## Point defects in crystals that contain platinum: outward shift of the neighbours, gap between filled and empty levels and maximum shift of a host atom

For 8 point defects in crystals that contain platinum the calculated outward shift of the neighbours, gap between filled and empty levels and maximum shift of a host atom are given below. The calculations used GFN1-xTB and were run in tblite 0.8.0.

```
crystal,crystal structure,defect,mean outward shift of neighbours (Å),gap between filled and empty levels (eV),max. shift of a host atom (Å)
Pt4Se7S,–,"Pt vacancy (site 3 of 3), sheet, cell of 23 atoms",-0.21,0.506,0.780
PtSe2,–,"Pt vacancy, sheet, cell of 35 atoms",-0.21,0.569,0.756
PtS,P4_2/mmc,"Pt vacancy, +1.5% biaxial strain in the (001) plane, cell of 31 atoms",-0.21,0.000,0.312
Pt4SeS7,–,"S vacancy (site 3 of 3), sheet, cell of 35 atoms",-0.17,0.826,0.214
PtS2,–,"S-on-Pt antisite, sheet, cell of 36 atoms",-0.10,1.093,0.106
Zr3PtS8,R-3m,"Pt-on-Zr antisite, cell of 24 atoms",-0.03,0.205,0.082
PtSeS,–,"S-on-Se antisite, sheet, cell of 36 atoms",-0.01,1.259,0.038
Pt3Se5S,–,"Pt-on-Se antisite (site 3 of 5), sheet, cell of 27 atoms",-0.01,1.113,0.029
```

In most pairs of crystals, the one with the larger outward shift of the neighbours has the smaller maximum shift of a host atom.